## Minimum direct gaps computed for crystals that contain nitrogen

The minimum direct gaps given here for 6 crystals that contain nitrogen are results of r2SCAN+D3(BJ) calculations carried out with GPAW. The calculations were based on structures previously relaxed with PBE. Unlike the other values, the mean atomic mass is obtained from the formula alone.

| crystal | mean atomic mass (u) | minimum direct gap (eV) |
|---|---|---|
| Si3N4 (P6_3/m) | 20 | 5.2 |
| ZnSnN2 (P-4m2) | 53 | 0.2 |
| Ge3N4 (P6_3/m) | 39 | 2.4 |
| GaN (rock salt) | 42 | 2.8 |
| Si3N4 (I-43d) | 20 | 4.9 |
| ZnSiN2 (Pna2_1) | 30 | 4.0 |

Where the minimum direct gap is larger, the mean atomic mass is usually lower. GaN does not follow this tendency. Compared with Ge3N4, it has the larger minimum direct gap (2.8 eV against 2.4 eV), but the higher mean atomic mass (42 u against 39 u). Among the crystals listed, the minimum direct gap is largest for Si3N4 (P6_3/m) at 5.2 eV and smallest for ZnSnN2 at 0.2 eV.